For this exercise we calculated the density of states near the Fermi level and work function of 8 films with (110) faces with SCAN, using GPAW 26.7.0, and collected the results in the table. Before the calculations, all structures were relaxed with a different method, PBEsol.

```
crystal       crystal structure    film  DOS within 0.2 eV of the Fermi level (states/eV per atom)  work function (eV)
Ti(110)                     fcc  10.0 Å                                                        1.4               3.356
NbWGe4(110)                C2/m   9.3 Å                                                        0.5               4.901
TiGa(110)                P4/mmm   9.8 Å                                                        0.7               4.124
Ge3Sn4(110)                C2/m   8.0 Å                                                        0.4               4.295
Ca(110)                     fcc  17.4 Å                                                        1.2               2.907
Lu2MgGa(110)            Heusler   7.5 Å                                                        0.7               3.959
Ti2AlRu(110)             P4/mmm   8.8 Å                                                        0.8               4.607
W(110)                      bcc  11.2 Å                                                        0.6               4.874
```

The work function is largest for NbWGe4(110), at 4.901 eV, and smallest for Ca(110), at 2.907 eV. Crystals with a larger work function mostly have a lower density of states near the Fermi level, although this is a tendency rather than a strict rule. A counterexample is found in W(110) and Ge3Sn4(110): 4.874 eV against 4.295 eV in work function, so W(110) has the larger work function, but 0.6 states/eV per atom against 0.4 states/eV per atom in density of states near the Fermi level, so its density of states near the Fermi level is higher.